# Band gap, net spin moment per atom and formation energy calculated for crystals of space group P-1 that contain oxygen

For 10 crystals of space group P-1 that contain oxygen, the band gap, net spin moment per atom and formation energy were calculated with PBEsol using VASP 6.6.1 and are given below.

| crystal | band gap (eV) | net moment per atom (μB) | formation energy (eV/atom) |
|---|---|---|---|
| HfTi2VO8 | 0.00 | 0.1 | -3.046 |
| TiTa2NbO8 | 0.00 | 0.0 | -2.812 |
| HfTiTaRuO8 | 0.00 | 0.1 | -2.666 |
| Ta2NiO6 | 0.89 | 0.2 | -2.300 |
| MgMnW2O8 | 1.01 | 0.4 | -2.262 |
| V2NiO6 | 0.60 | 0.2 | -2.036 |
| V2CuO6 | 0.52 | 0.1 | -1.984 |
| NaMn3CrO8 | 0.00 | 0.0 | -1.855 |
| ZnCuH4S2O10 | 0.59 | 0.1 | -1.292 |
| CrCoPt2O4 | 0.00 | 0.0 | -1.159 |

A mean band gap of 0.00 eV is found for the 3 crystals that contain titanium, against 0.52 eV for the remaining ones. In general, the band gap is larger where the net spin moment per atom is larger.